Using SevenNet 0.13.0 at the SevenNet-0 level, we have calculated the maximum zone-centre phonon frequency without LO shift, elastic constant C13 and elastic constant C33 of 10 crystals of space group P-3m1, and the table below sets them side by side.

| crystal | max. phonon at Γ, no LO shift (cm⁻¹) | C13 (GPa) | C33 (GPa) |
|---|---|---|---|
| K2LiFeF6 | 537.0 | 9 | 74.71 |
| Pd3PtTe4 | 109.5 | 85 | 106.06 |
| Ca6SeSO4 | 392.4 | 38 | 130.68 |
| FeNiTe2 | 150.0 | 67 | 158.38 |
| Co2PtSi6 | 410.9 | 145 | 197.75 |
| HfTaIn2Si2 | 211.4 | 93 | 201.89 |
| BaSr2Hf3O9 | 795.3 | 109 | 275.58 |
| Nb2VCN2 | 555.1 | 258 | 359.71 |
| Ti4Ru2CN | 633.6 | 211 | 368.11 |
| HfMo3N4 | 710.2 | 279 | 809.52 |

The table suggests that the elastic constant C33 generally follows the maximum zone-centre phonon frequency without LO shift: crystals whose maximum zone-centre phonon frequency without LO shift is higher mostly have an elastic constant C33 that is higher too. K2LiFeF6 is one case that doesn't fit. Its maximum zone-centre phonon frequency without LO shift of 537.0 cm⁻¹ is higher than the 150.0 cm⁻¹ of FeNiTe2. Its elastic constant C33 of 74.71 GPa is lower than the 158.38 GPa of FeNiTe2. Another case of this kind is BaSr2Hf3O9 set beside Ti4Ru2CN: the maximum zone-centre phonon frequency without LO shift of BaSr2Hf3O9 is higher (795.3 cm⁻¹ versus 633.6 cm⁻¹), whereas its elastic constant C33 is lower, 275.58 GPa against 368.11 GPa for Ti4Ru2CN. Splitting the table into the 3 crystals that contain nitrogen and those that do not, we find mean values of the maximum zone-centre phonon frequency without LO shift of 633.0 cm⁻¹ and 372.4 cm⁻¹ respectively.